## Exercise on crystals of three elements: minimum direct gaps

For this exercise we calculated the minimum direct gaps of 11 crystals of three elements with mBJ, using VASP, and collected the results in the table. We did not relax the structures again, since they had already been relaxed with r2SCAN. The column with the mean atomic mass comes straight from the formula, not from the calculations.

| crystal | structure | mean atomic mass (u) | minimum direct gap (eV) |
|---|---|---|---|
| Li7VO6 | R3 | 14.0 | 2.883 |
| Na2GeO3 | Cmc2_1 | 27.8 | 6.172 |
| MgAs2O6 | C2/m | 30.0 | 4.816 |
| NaNbO3 | R3c | 32.8 | 3.629 |
| SrMoO4 | I4_1/a | 41.3 | 4.373 |
| Al5As4P | R3m | 46.6 | 2.811 |
| YAgO2 | P6_3/mmc | 57.2 | 3.907 |
| Hf3Ge3N8 | Pm | 61.8 | 2.374 |
| Sn2TeS3 | C2 | 76.9 | 2.145 |
| Ga2SbAs | P-4m2 | 84.0 | 0.724 |
| Pb2TeS | P4/nmm | 143.5 | 0.814 |

The minimum direct gap ranges from 0.724 eV for Ga2SbAs to 6.172 eV for Na2GeO3. In most cases, the crystal with the higher mean atomic mass has the smaller minimum direct gap. A counterexample is found in SrMoO4 and Li7VO6: 41.3 u against 14.0 u in mean atomic mass, so SrMoO4 has the higher mean atomic mass, but 4.373 eV against 2.883 eV in minimum direct gap, so its minimum direct gap is larger.